For 11 crystals of four elements I computed band gaps at the HSE06 level in VASP. The table gives the values. All structures used here had first been relaxed with r2SCAN. The column with the mean atomic mass comes from the formulas, not from the calculations.

```
crystal       structure  mean atomic mass (u)  band gap (eV)
Al2Ga5Bi3As4        R3m                  94.9           0.00
Cd2SiSnAs4         Aem2                  83.9           0.39
Ga4InSb3P2         Imm2                  82.1           0.72
NiPd2IrSi4           Pm                  72.0           0.00
Nb2SnPb3O9           Pm                  71.3           2.89
Ga6Sb2AsP3         P3m1                  69.1           0.34
Mn2CdSe2S          Imm2                  68.7           1.58
Ba2SrSn3O9        P-3m1                  57.5           2.59
YSc2In2N5        I4/mmm                  47.8           1.68
YSc2AlO6            R-3                  30.2           6.10
AlB2PN2            P3m1                  17.9           0.84
```

Sorting by band gap shows a tendency: the crystals with a larger band gap mostly have a lower mean atomic mass. An exception is Nb2SnPb3O9: its band gap (2.89 eV) is larger than that of AlB2PN2 (0.84 eV), yet its mean atomic mass (71.3 u) is higher than that of AlB2PN2 (17.9 u). I record a further deviation for Cd2SiSnAs4 relative to NiPd2IrSi4: the band gap of Cd2SiSnAs4 (0.39 eV) is larger than that of NiPd2IrSi4 (0.00 eV), whereas the mean atomic mass of Cd2SiSnAs4 (83.9 u) is higher than that of NiPd2IrSi4 (72.0 u). Among the entries, 3 crystals contain oxygen. Their mean band gap comes to 3.86 eV, while the remaining crystals give 0.69 eV.